Computed elastic constant C12, elastic constant C11 and Debye temperature for crystals that contain tellurium

The table that follows reports the elastic constant C12, elastic constant C11 and Debye temperature of 13 crystals that contain tellurium, each calculated with LDA in CP2K 2026.2.

```
crystal               C12 (GPa)  C11 (GPa)  elastic Debye temperature (K)
Cs2Te (antifluorite)      10.31       20.7                          83.31
Hg4TeSe3 (P3m1)           47.31       72.3                         141.58
HgZnTe2 (P3m1)            38.39       73.6                         173.25
ZnPb2Te2S (P-3m1)         48.42       85.1                         181.34
GeBi2Te2Se2 (R-3m)        32.45       79.4                         183.01
MgZnTe2 (R3m)             31.65       72.5                         207.40
BiPTe2S (R3m)             27.53      100.1                         217.56
Ge2SnTe3 (P3m1)           19.76       99.9                         237.07
GeAs2Te3S (R3m)           34.44      106.4                         243.28
Zn2Sn2TeSe3 (P4/mmm)      37.66      141.7                         255.95
Sn2TeS (R-3m)             29.10      100.9                         259.87
GeSnTe2 (P4/mmm)          58.66      102.1                         262.22
Zn5TeSe2S2 (I-4m2)        36.01      125.7                         295.84
```

- Of all the entries, GeSnTe2 reaches the highest elastic constant C12, 58.66 GPa, whereas Cs2Te shows the lowest, 10.31 GPa.
- Sorting the crystals by elastic constant C11 brings no visible order to their elastic constant C12.
- The elastic constant C11 of Sn2TeS (100.9 GPa) is close to that of GeSnTe2 (102.1 GPa), whereas their elastic constant C12 is clearly different (29.10 GPa and 58.66 GPa).